Density, maximum zone-centre phonon frequency without LO shift, minimum optical phonon frequency and mean nearest-neighbour distance of crystals that contain sulfur

For each of 8 crystals that contain sulfur, the table gives the density, maximum zone-centre phonon frequency without LO shift, minimum optical phonon frequency and mean nearest-neighbour distance as calculated with r2SCAN in VASP.

<table>
<tr><th>crystal</th><th>structure</th><th>density (g/cm³)</th><th>max. phonon at Γ, no LO shift (cm⁻¹)</th><th>min. optical phonon at Γ (cm⁻¹)</th><th>mean nearest-neighbour distance (Å)</th></tr>
<tr><td>Pb2TeS</td><td>P4/mmm</td><td>7.7</td><td>86.31</td><td>-89</td><td>3.14</td></tr>
<tr><td>Sn2PbS3</td><td>P-3m1</td><td>5.9</td><td>235.07</td><td>-64</td><td>2.92</td></tr>
<tr><td>Hg4Te3S</td><td>Pmm2</td><td>7.6</td><td>224.47</td><td>11</td><td>2.72</td></tr>
<tr><td>CdHg2Te2S</td><td>P3m1</td><td>6.9</td><td>258.20</td><td>15</td><td>2.70</td></tr>
<tr><td>GeSnSeS</td><td>R3m</td><td>5.1</td><td>234.94</td><td>57</td><td>2.67</td></tr>
<tr><td>Mg2TeS</td><td>P3m1</td><td>3.1</td><td>349.93</td><td>68</td><td>2.54</td></tr>
<tr><td>CrCuS2</td><td>R3m</td><td>4.6</td><td>408.67</td><td>80</td><td>2.28</td></tr>
<tr><td>MgS</td><td>wurtzite</td><td>2.1</td><td>342.14</td><td>93</td><td>2.45</td></tr>
</table>

The density of Pb2TeS is the highest in the table, at 7.7 g/cm³, and that of MgS the lowest, at 2.1 g/cm³. The density and the minimum optical phonon frequency broadly run in opposite directions: crystals with a higher density generally have a lower minimum optical phonon frequency. Compare Hg4Te3S with Sn2PbS3: the density is 7.6 g/cm³ against 5.9 g/cm³, so higher for Hg4Te3S, while the minimum optical phonon frequency of Hg4Te3S is higher, 11 cm⁻¹ against -64 cm⁻¹. Negative entries in the phonon table denote imaginary frequencies, which indicate that the structure is not stable in this form.